Ionisation energy and band gap of films that contain cadmium

We ran PBEsol calculations in SIESTA 5.4.2 on 15 films that contain cadmium, and what you see in the table are the resulting ionisation energy and band gap. Just so it's clear, the relaxation of the structures was done earlier, with PBE.

```
crystal           crystal structure    film  ionisation energy (eV)  band gap (eV)
Zn4CdTeS4(010)                  R3m   4.0 Å                    6.01            2.8
ZnCdSeS(11-20)                 P3m1   4.1 Å                    6.24            2.8
Zn2Cd3Se3S2(010)                 Cm   4.2 Å                    6.02            2.4
Zn4CdSeS4(11-20)                R3m   5.9 Å                    6.07            2.4
CdS(11-20)                 wurtzite   6.3 Å                    6.13            2.2
Zn4CdSe5(100)                 I-4m2   8.2 Å                    5.80            1.8
ZnCd4Te5(100)                  Imm2   6.9 Å                    5.26            1.7
CdHgAsI(11-20)                  R3m   9.2 Å                    5.29            1.3
AlInCdO4(11-20)                 R3m   8.4 Å                    5.79            1.1
CdTe(10-10)                  P3_221  13.3 Å                    4.38            1.1
CdSnS3(11-20)                   R-3  13.2 Å                    6.35            0.8
Mg3CdO4(010)                   C2/m   7.7 Å                    4.35            0.8
SrCd2Sb2(11-20)               P-3m1   7.2 Å                    3.91            0.5
Mg2CdO3(10-10)                P-3m1   5.4 Å                    2.52            0.2
CdPb2As2(100)                Cmc2_1   6.7 Å                    3.98            0.2
```

If you sort by band gap, you'll see that the ionisation energy mostly goes up along with it, so a larger band gap tends to come with a higher ionisation energy. Against the trend, Zn4CdSe5(100) has a larger band gap than CdSnS3(11-20), 1.8 eV against 0.8 eV, and an ionisation energy that is lower, 5.80 eV against 6.35 eV. Averaged over the 6 crystals that contain zinc, the band gap is 2.3 eV, while the others come to 0.9 eV.